## Crystals of space group P-4m2 that contain oxygen: band gaps

The band gaps listed here for 9 crystals of space group P-4m2 that contain oxygen are calculated values (PBEsol, ABINIT 10.8.3). The mean atomic mass is taken from the formula, not computed.

| crystal | mean atomic mass (u) | band gap (eV) |
|---|---|---|
| HfNbO4 | 55.9 | 0.000 |
| Cs2K3CuTeO2 | 67.4 | 0.809 |
| Cs2K3AgTeO2 | 72.3 | 1.208 |
| LaNbO4 | 49.3 | 1.361 |
| Zr3SiO8 | 35.8 | 1.788 |
| LaTaO4 | 64.0 | 1.984 |
| NbInO4 | 45.3 | 2.024 |
| Si2GeSnO8 | 31.3 | 3.370 |
| Si3SnO8 | 27.6 | 3.539 |

On the whole, the band gap is smaller for crystals whose mean atomic mass is higher. Not every pair fits. Although the mean atomic mass of Cs2K3AgTeO2 is higher than that of HfNbO4 (72.3 u, 55.9 u), its band gap, 1.208 eV, is larger than the 0.000 eV of HfNbO4. Compared with LaNbO4, LaTaO4 too combines a higher mean atomic mass (64.0 u against 49.3 u) with a larger band gap (1.984 eV against 1.361 eV). The band gap ranges from 0.000 eV for HfNbO4 to 3.539 eV for Si3SnO8. Averaged over the 3 crystals that contain silicon, the band gap is 2.899 eV, against 1.231 eV for the rest.